## The ionisation energy and electron affinity of films with (010) faces as calculated

For 11 films with (010) faces, the following table gives the ionisation energy and electron affinity. These values come from calculations with HSE06@PBE, carried out in GPAW. It should be kept in mind that the geometries come from a prior relaxation with PBEsol.

| crystal | crystal structure | film | ionisation energy (eV) | electron affinity (eV) |
|---|---|---|---|---|
| InI(010) | – | 12 Å, In at the surface | 4.79 | 2.99 |
| Ge2TeS(010) | Cm | 8.0 Å | 4.99 | 3.80 |
| GaInS3(010) | Cc | 10.0 Å | 6.22 | 4.76 |
| Na2SO4(010) | Fddd | 12.2 Å | 7.81 | 1.68 |
| ZrHfO4(010) | Pc | 5.0 Å | 8.39 | 3.20 |
| LiC(010) | Immm | 21.7 Å | 7.18 | 3.19 |
| Ga3InN4(010) | Cm | 4.9 Å | 6.27 | 4.28 |
| SnSiO4(010) | Cmmm | 9.7 Å | 8.30 | 5.26 |
| Al2Ga3As5(010) | Cm | 6.0 Å | 5.53 | 4.68 |
| MgZnO2(010) | Cm | 6.5 Å | 7.15 | 3.27 |
| KIO3(010) | P2_1/m | 12.7 Å | 7.04 | 2.39 |

- For this set of crystals, the electron affinity and the ionisation energy vary largely independently of one another.
- ZrHfO4(010) stands out with an ionisation energy of 8.39 eV, the highest in the table, while the ionisation energy of InI(010), at 4.79 eV, is the lowest.
- Grouping the table in two, the 5 crystals that contain oxygen reach a mean ionisation energy of 7.74 eV, and the other crystals one of 5.83 eV.